Table of minimum direct gap, electron affinity and ionisation energy: sheets that contain tin

This entry records minimum direct gap, electron affinity and ionisation energy for 6 sheets that contain tin. None of the values are measured: each comes from an HSEsol calculation in VASP 6.6.1. These runs used structures relaxed previously with rev-vdW-DF2.

```
crystal             form  minimum direct gap (eV)  electron affinity (eV)  ionisation energy (eV)
ZrSnS4          2 layers                    1.568                     6.2                    7.20
PtSnSe4     single layer                    1.888                     4.6                    6.11
SnSb2Te4        2 layers                    0.522                     4.4                    4.96
GeSnSb4Te8  single layer                    0.993                     4.2                    5.05
SnTe            3 layers                    0.237                     4.2                    4.35
SnSe            2 layers                    1.428                     3.5                    4.75
```

Of the crystals listed, PtSnSe4 has the largest minimum direct gap, at 1.888 eV, whilst SnTe has the smallest, at 0.237 eV. By and large, the minimum direct gap rises with the ionisation energy. Crystals whose ionisation energy is higher tend to have a minimum direct gap that is larger. ZrSnS4 goes against this: its ionisation energy is higher than that of PtSnSe4 (7.20 eV against 6.11 eV), yet its minimum direct gap is smaller (1.568 eV against 1.888 eV). Mean minimum direct gap: 0.584 eV for the 3 crystals that contain tellurium, 1.628 eV for all the others.